Defect formation energy, outward shift of the neighbours and maximum shift of a host atom across point defects in crystals that contain silicon

Below are 11 point defects in crystals that contain silicon. For each, defect formation energy, outward shift of the neighbours and maximum shift of a host atom were computed with PET-MAD-S 1.6 in UPET 0.3.1.

```
crystal      crystal structure                                                       defect  defect formation energy (eV)  mean outward shift of neighbours (Å)  max. shift of a host atom (Å)
PtRuSiGe                  P2_1                                 Ru vacancy, cell of 31 atoms                           1.2                                -0.068                            0.5
Si3Ge3N8                  R-3m            Ge-on-Si antisite (4-fold site), cell of 28 atoms                           2.2                                 0.065                            0.1
Si2Pb3C3                     –             C vacancy (site 1 of 3), sheet, cell of 31 atoms                          -2.4                                -1.668                            1.7
Ti3PtSi4                    Pm                   Si vacancy (site 3 of 4), cell of 31 atoms                           1.0                                -0.048                            0.2
CuSi2P3                   P3m1          P vacancy (next to 1 Cu and 3 Si), cell of 23 atoms                           1.2                                -0.146                            0.4
W2Mo2Si5Ge3                 Pm  Ge-on-Mo antisite (next to 3 Ge and 7 Si), cell of 24 atoms                           5.0                                 0.067                            0.1
YSi2                    P6/mmm                                  Y vacancy, cell of 23 atoms                           3.2                                -0.034                            0.0
W2MoSi6                   Fmmm    Si vacancy (next to 1 Mo, 5 Si and 4 W), cell of 26 atoms                           1.9                                -0.024                            0.1
Ti2CoNiSi8                Cmmm                          Si-on-Ti antisite, cell of 24 atoms                           3.6                                 0.002                            0.0
SiGe2Sn                    R3m                                 Sn vacancy, cell of 27 atoms                           2.2                                -0.500                            0.6
Si4SnC                    Imm2                   Si vacancy (site 2 of 4), cell of 29 atoms                           0.2                                -0.320                            0.5
```

No crystal in the table exceeds the Ge-on-Mo antisite in W2Mo2Si5Ge3 in outward shift of the neighbours, at 0.067 Å. None falls below the C vacancy in Si2Pb3C3, at -1.668 Å. Where the maximum shift of a host atom is larger, the outward shift of the neighbours is mostly smaller. The Ge-on-Si antisite in Si3Ge3N8 and the Y vacancy in YSi2 go against this. The Ge-on-Si antisite in Si3Ge3N8 has the larger maximum shift of a host atom (0.1 Å against 0.0 Å) but the larger outward shift of the neighbours (0.065 Å against -0.034 Å).